**Computed maximum gap near the Fermi level and distance to the site's neighbours of point defects in crystals that contain molybdenum**

Listed: 10 point defects in crystals that contain molybdenum, with their maximum gap near the Fermi level and distance to the site's neighbours from PBEsol calculations in the unnamed code.

| crystal | crystal structure | defect | max. gap near the Fermi level (eV) | mean distance to neighbours (Å) |
|---|---|---|---|---|
| Na2MoO4 | spinel | Nb-doped, cell of 56 atoms | 4.264 | 1.854 |
| MgMoO4 | C2/m | W-doped, cell of 24 atoms | 3.762 | 1.780 |
| CaMoO4 | I4_1/a | Ta-doped, cell of 48 atoms | 3.178 | 1.867 |
| WMoSe4 | – | P-doped, sheet, cell of 36 atoms | 1.518 | 2.439 |
| MoSe2 | – | 8.33% V, sheet | 1.496 | 2.465 |
| Nb2W2MoS10 | – | As-doped, sheet, cell of 30 atoms | 1.441 | 2.593 |
| Mo4Te4SeS3 | – | W-doped, sheet, cell of 48 atoms | 1.228 | 2.574 |
| WMoSe2S2 | – | 8.33% Cl, sheet | 1.192 | 2.467 |
| Mo5Te2Se8 | – | 10% Sc, sheet | 1.019 | 2.620 |
| WMoTe4 | – | Cr-doped, sheet, cell of 36 atoms | 0.927 | 2.622 |

Crystals with a larger maximum gap near the Fermi level mostly have a smaller distance to the site's neighbours. As-doped Nb2W2MoS10 and WMoSe2S2 with 8.33% Cl go against this. As-doped Nb2W2MoS10 has the larger maximum gap near the Fermi level (1.441 eV against 1.192 eV), yet its distance to the site's neighbours is larger: 2.593 Å against 2.467 Å.

For the 3 crystals that contain oxygen, the maximum gap near the Fermi level averages 3.735 eV. For the remaining crystals it averages 1.260 eV. Range of the maximum gap near the Fermi level: from 0.927 eV for Cr-doped WMoTe4 to 4.264 eV for Nb-doped Na2MoO4.